## Calculated mean nearest-neighbour distance, formation energy and density for crystals that contain palladium

For 9 crystals that contain palladium, we calculated the mean nearest-neighbour distance, formation energy and density with optPBE-vdW, using VASP. The results are collected in the table that follows. One column is different in kind: the mean atomic mass is simply worked out from the formula of each crystal.

| crystal | mean nearest-neighbour distance (Å) | formation energy (eV/atom) | density (g/cm³) | mean atomic mass (u) |
|---|---|---|---|---|
| InAuPd2 (P4/mmm) | 2.877 | -0.41 | 12.56 | 131.2 |
| TiAuPd (Cmme) | 2.701 | -0.57 | 11.76 | 117.1 |
| TiAuPd (Cmmm) | 2.752 | -0.57 | 11.79 | 117.1 |
| Pd6SiGe2 (P-62m) | 2.533 | -0.54 | 9.81 | 90.2 |
| TiPd2 (I4/mmm) | 2.695 | -0.63 | 9.20 | 86.9 |
| TiPdSiGe (Pmn2_1) | 2.568 | -0.36 | 6.73 | 63.8 |
| Al3Pd2 (P-3m1) | 2.553 | -0.76 | 5.96 | 58.8 |
| PdSnCl6 (R-3) | 2.500 | -0.82 | 3.71 | 54.7 |
| PdSnH6 (R-3) | 1.727 | 0.24 | 3.95 | 28.9 |

- The density ranges from 3.71 g/cm³ for PdSnCl6 up to 12.56 g/cm³ for InAuPd2.
- As a rule of thumb, the mean atomic mass follows the density here. A crystal whose density is higher mostly has a mean atomic mass that is higher.
- The tendency does not hold everywhere. Compared with PdSnCl6, PdSnH6 has a higher density (3.95 g/cm³ against 3.71 g/cm³) but a lower mean atomic mass (28.9 u against 54.7 u).
- At first it may seem odd that PdSnCl6 is less dense than PdSnH6 while having the heavier atoms. The reason is that each atom takes up more room, 24.471 Å³ compared with 12.153 Å³, and that more than offsets the extra mass.
- Of the crystals in the table, 3 contain gold. Their mean density is 12.04 g/cm³, against 6.56 g/cm³ for the others.